The table covers 15 crystals that contain sulfur. Their elastic constant C12, elastic constant C11 and density were obtained from calculations with PET-OMat-S in UPET 0.3.1.

```
crystal     structure  C12 (GPa)  C11 (GPa)  density (g/cm³)
LaTiSO2        P4/mmm        150      265.8            5.418
GeSnTeS        P4/mmm         60       85.0            5.413
Nb2AlAsS4       P-3m1         58      145.5            4.520
KLaSn2S6       P4/mmm         51       74.4            3.960
Hg2SeS           R-3m         47       86.3            9.209
NiGeTeS           R3m         44      109.8            6.363
HgS          wurtzite         42       72.1            7.151
Zn6Te3SeS2       P31m         40       83.6            5.005
ZnS          P4_2/mnm         37      101.7            3.807
NaAg2PS4        I-42m         34       65.7            3.606
HgPbSeS          P3m1         29       43.3            6.395
Sn2PbSe2S       P-3m1         28       78.0            6.384
Hg2TeS          P-4m2         22       67.2            7.328
TiSn3S8          R-3m         21       75.5            3.904
Mn2TeS            R3m         18       37.8            4.244
```

The elastic constant C11 ranges from 37.8 GPa for Mn2TeS to 265.8 GPa for LaTiSO2. Across the table, elastic constant C12 and elastic constant C11 largely rise together. Compare KLaSn2S6 and ZnS: elastic constant C12 51 GPa and 37 GPa, elastic constant C11 74.4 GPa and 101.7 GPa. Despite the higher elastic constant C12, KLaSn2S6 has the lower elastic constant C11.